### Computed volume per atom, bulk modulus and elastic constant C33 for crystals of three elements

The table lists the calculated volume per atom, bulk modulus and elastic constant C33 of 16 crystals of three elements. All values were obtained with SevenNet-l3i5 in SevenNet.

| crystal | structure | volume per atom (Å³) | bulk modulus (GPa) | C33 (GPa) |
|---|---|---|---|---|
| MgSnBi2 | R3m | 39.79 | 23.73 | 28.6 |
| NaCuAs | P6_3/mmc | 20.73 | 42.27 | 44.3 |
| InCu3O2 | R-3m | 15.48 | 53.20 | 66.8 |
| Ge2SeS | R-3m | 21.57 | 54.61 | 77.5 |
| Ga2AsP | I-42d | 22.14 | 66.90 | 98.5 |
| MgGaN | P4/nmm | 13.24 | 72.23 | 99.2 |
| Ba4CaO5 | I4/m | 20.52 | 69.04 | 117.5 |
| AlGa2P3 | P3m1 | 20.79 | 77.61 | 150.1 |
| Li2Sn2C3 | R3m | 14.06 | 82.58 | 168.8 |
| ThPt2Si2 | Fmmm | 18.15 | 153.95 | 248.3 |
| CdSiN2 | P3m1 | 12.34 | 138.15 | 320.0 |
| Ta2ZnO6 | P4_2/mnm | 11.88 | 183.34 | 337.8 |
| Al5GaN6 | R3 | 10.80 | 191.62 | 355.6 |
| MgGeO2 | R-3m | 11.52 | 185.59 | 371.1 |
| TaCrC2 | R-3m | 9.89 | 309.08 | 427.7 |
| CrW3B8 | P3m1 | 9.00 | 322.59 | 533.1 |

The bulk modulus is highest for CrW3B8 (322.59 GPa) and lowest for MgSnBi2 (23.73 GPa). The elastic constants C33 and bulk moduli in the table are broadly correlated: crystals with a higher elastic constant C33 mostly show a higher bulk modulus. One deviation from the trend is found when Ba4CaO5 is compared with MgGaN: with a higher elastic constant C33 (117.5 GPa against 99.2 GPa), Ba4CaO5 nevertheless has a bulk modulus that is lower (69.04 GPa against 72.23 GPa).